Sheets that contain oxygen: band gap, mean nearest-neighbour distance and energy above the bulk from calculations

The table below lists 9 sheets that contain oxygen with their band gap, mean nearest-neighbour distance and energy above the bulk. All of these values come from PBE+D3(BJ) calculations run in the unnamed plane-wave code.

| crystal | form | band gap (eV) | mean nearest-neighbour distance (Å) | energy above the bulk (J/m²) |
|---|---|---|---|---|
| CrTeO6 | single layer | 1.137 | 1.73 | 0.29 |
| CoNiO4 | 3 layers | 0.000 | 1.87 | 0.36 |
| CuSnO2 | single layer | 0.000 | 2.02 | 0.36 |
| WMoO4 | 5 layers | 0.840 | 2.03 | 0.50 |
| CuSn3O4 | 3 layers | 0.000 | 2.07 | 0.47 |
| ZnSn2O3 | 2 layers | 1.565 | 2.08 | 0.37 |
| W4S3O5 | 2 layers | 0.927 | 2.13 | 0.47 |
| Sn3PbO4 | 2 layers | 1.142 | 2.23 | 0.58 |
| CeSO | single layer | 0.000 | 2.47 | 0.52 |

If you scan the energy above the bulk column, the top value belongs to Sn3PbO4 with 0.58 J/m² and the bottom value to CrTeO6 with 0.29 J/m². If you sort by energy above the bulk, the mean nearest-neighbour distance tends to climb along with it. It is a tendency, not a strict rule. One pair that breaks the pattern is WMoO4 and ZnSn2O3. The energy above the bulk of WMoO4 is 0.50 J/m² and that of ZnSn2O3 is 0.37 J/m², yet the mean nearest-neighbour distance of WMoO4, 2.03 Å, is smaller than the 2.08 Å of ZnSn2O3.